## A survey of density of states near the Fermi level and Fermi velocity in crystals of two elements

The table summarizes r2SCAN results from VASP for the density of states near the Fermi level and Fermi velocity of 15 crystals of two elements. Unlike the other columns, the mean atomic mass comes from the formula alone rather than from the calculations.

```
crystal,mean atomic mass (u),DOS within 0.2 eV of the Fermi level (states/eV per atom),mean Fermi velocity (×10⁵ m/s)
TiTa (P4/nmm),114.41,1.74,3.4
PtRu (WC type),148.07,1.34,3.6
AgIr (Cmmm),150.05,1.05,3.8
TiPd (P2_1/m),77.14,0.99,3.1
TiHg (P4/nmm),124.23,0.71,3.9
V2H (C222),34.30,0.64,3.5
PdO (wurtzite),61.21,0.57,3.1
WMo (P4/nmm),139.90,0.48,5.4
AlIn (Cmmm),70.90,0.39,14.8
Al3Ir (R-3m),68.29,0.37,6.7
Zr2S (CdI2 type),71.50,0.35,4.0
CoSi2 (fluorite),38.37,0.32,7.9
LiPd (CsCl type),56.68,0.31,8.2
LiCu3 (I4/mmm),49.39,0.29,9.3
GePb3 (P-4m2),173.56,0.24,7.0
```

At one end of the range sits TiTa, with a density of states near the Fermi level of 1.74 states/eV per atom. At the other end is GePb3, with 0.24 states/eV per atom. Broadly, crystals with a higher density of states near the Fermi level tend to have a lower Fermi velocity. Still, there are departures from the trend, such as AgIr and PdO. Here AgIr has the higher density of states near the Fermi level, at 1.05 states/eV per atom against 0.57 states/eV per atom, while its Fermi velocity is higher, at 3.8 ×10⁵ m/s against 3.1 ×10⁵ m/s. We see a further exception when comparing AlIn with GePb3. The density of states near the Fermi level is higher for AlIn than for GePb3 (0.39 states/eV per atom and 0.24 states/eV per atom), whereas the Fermi velocity of AlIn, 14.8 ×10⁵ m/s, is higher than the 7.0 ×10⁵ m/s of GePb3. Splitting the table helps here: the 3 crystals that contain titanium average 1.15 states/eV per atom in density of states near the Fermi level, the remaining ones 0.53 states/eV per atom.